### Crystals that contain copper, calculated elastic constant C13 and shear modulus

This table covers 13 crystals that contain copper. Listed are elastic constant C13 and shear modulus, calculated at the MACE-MPA-0 level with MACE.

| crystal | C13 (GPa) | shear modulus (GPa) |
|---|---|---|
| V13Cu3 (P4/mmm) | 135 | 52 |
| Cu5Pt (P-3m1) | 93 | 58 |
| ErCoCuB2 (I-4m2) | 108 | 88 |
| Al2CuAg (P4/mmm) | 83 | 23 |
| CoCu3Pt2 (P3m1) | 113 | 71 |
| InNi2CuSb (P3m1) | 52 | 45 |
| V7Cu (I4/mmm) | 126 | 46 |
| AlCuAg2 (P3m1) | 66 | 32 |
| ScCuTe2 (P3m1) | 39 | 22 |
| Cu6PbSb (P4/mmm) | 76 | 24 |
| Al4Cu (R-3m) | 70 | 28 |
| AlCuIr (P3m1) | 120 | 67 |
| GaCuS2 (P6_3/mmc) | 44 | 21 |

At the top of the elastic constant C13 range is V13Cu3 with 135 GPa. At the bottom is ScCuTe2 with 39 GPa. Shear modulus generally follows elastic constant C13: crystals whose elastic constant C13 is higher mostly have a higher shear modulus. V13Cu3 and ErCoCuB2 do not fit this pattern. Elastic constant C13 is higher for V13Cu3 (135 GPa against 108 GPa), while its shear modulus is lower (52 GPa against 88 GPa).